### Comparing formation energy, effective electron mass and volume per atom among crystals of three elements

For 7 crystals of three elements, the formation energy, effective electron mass and volume per atom were computed with PBE. The program used was Quantum ESPRESSO. The table summarises the results.

```
crystal          formation energy (eV/atom)  electron mass (mₑ)  volume per atom (Å³)
Ag2HBr (P4/nmm)                     -0.0092               0.524                 19.79
Sn2Se3S (R-3m)                      -0.3363               0.304                 27.21
TlPbBr3 (Pnma)                      -1.0117               0.405                 36.17
Li4SO (P-43m)                       -1.3401               0.440                 17.32
LiAgF2 (P3m1)                       -1.9148               0.787                 13.50
AlPO4 (P3_221)                      -2.6238               0.522                 13.72
Al4GeO8 (C2/m)                      -2.6657               0.408                 10.26
```

Among these crystals, the formation energy is highest for Ag2HBr and lowest for Al4GeO8, with values of -0.0092 eV/atom and -2.6657 eV/atom respectively. The table suggests a connection between volume per atom and formation energy. Crystals with a larger volume per atom usually show a higher formation energy as well. The trend does not hold for TlPbBr3 and Ag2HBr. Although the volume per atom of TlPbBr3 is larger (36.17 Å³ compared with 19.79 Å³), its formation energy of -1.0117 eV/atom is lower than the -0.0092 eV/atom of Ag2HBr. The 3 crystals that contain oxygen have a mean formation energy of -2.2099 eV/atom, while the others have a mean of -0.8180 eV/atom.